Crystals of space group Pm-3m that contain carbon: maximum zone-centre phonon frequency without LO shift, lattice parameter a, density and minimum optical phonon frequency

The values below are calculated with PET-MAD-S 1.6 in UPET and cover the maximum zone-centre phonon frequency without LO shift, lattice parameter a, density and minimum optical phonon frequency of 8 crystals of space group Pm-3m that contain carbon.

```
crystal  max. phonon at Γ, no LO shift (cm⁻¹)  a (Å)  density (g/cm³)  min. optical phonon at Γ (cm⁻¹)
V4C                                       737  3.953             5.80                           188.62
MgNi3C                                    600  3.785             6.51                           159.78
Ta3VC4                                    589  4.402            12.50                           −26.66
Hf3TaC4                                   577  4.588            13.14                           123.44
Ti4CN3                                    569  4.267             5.25                           216.52
TaNb3C4                                   481  4.486             9.34                           −76.36
Lu3AlC                                    438  4.693             9.06                            90.91
Lu3TlC                                    426  4.745            11.52                            80.12
```

With 4.745 Å, Lu3TlC tops the table in lattice parameter a, and MgNi3C comes last with 3.785 Å. The lattice parameter a and the maximum zone-centre phonon frequency without LO shift run in opposite directions, with a larger lattice parameter a generally going with a lower maximum zone-centre phonon frequency without LO shift. Compared with MgNi3C, V4C has a larger lattice parameter a (3.953 Å against 3.785 Å) but a higher maximum zone-centre phonon frequency without LO shift (737 cm⁻¹ against 600 cm⁻¹), contrary to the trend. We mark imaginary frequencies with a minus sign in the phonon table. Their presence shows that this form of the structure is not stable.